**Bulk modulus, mean nearest-neighbour distance and shear modulus of crystals of space group Pm**

For 10 crystals of space group Pm we calculated bulk modulus, mean nearest-neighbour distance and shear modulus with PET-MAD-S 1.6, using UPET 0.3.1, and collected the results in the table.

| crystal | bulk modulus (GPa) | mean nearest-neighbour distance (Å) | shear modulus (GPa) |
|---|---|---|---|
| TaNbW2Si6Ge2 | 168.66 | 2.63 | 147 |
| GaIn3SbP3 | 59.38 | 2.51 | 29 |
| Ti2PdPtSi4 | 141.52 | 2.46 | 41 |
| Ga4Sb2AsP | 58.24 | 2.46 | 38 |
| SiGePb4C2 | 54.54 | 2.42 | 25 |
| Si8Ge7C | 85.13 | 2.26 | 53 |
| Y2Sc3Al2InN8 | 188.43 | 2.22 | 116 |
| Al2Ga3InN6 | 188.22 | 1.92 | 105 |
| TaSbO5 | 194.03 | 1.92 | 67 |
| Si8GeC7 | 166.75 | 1.86 | 111 |

TaNbW2Si6Ge2 tops the table in shear modulus with 147 GPa, while SiGePb4C2 comes last with 25 GPa. There is a tendency for the bulk modulus to be higher in crystals whose shear modulus is higher.

TaNbW2Si6Ge2 and TaSbO5 go against this. The shear modulus is 147 GPa for TaNbW2Si6Ge2 and 67 GPa for TaSbO5, while the bulk modulus is 168.66 GPa for TaNbW2Si6Ge2 and 194.03 GPa for TaSbO5, so TaNbW2Si6Ge2 has the lower bulk modulus despite its higher shear modulus. The 3 crystals that contain antimony have a mean shear modulus of 45 GPa. The others average 85 GPa.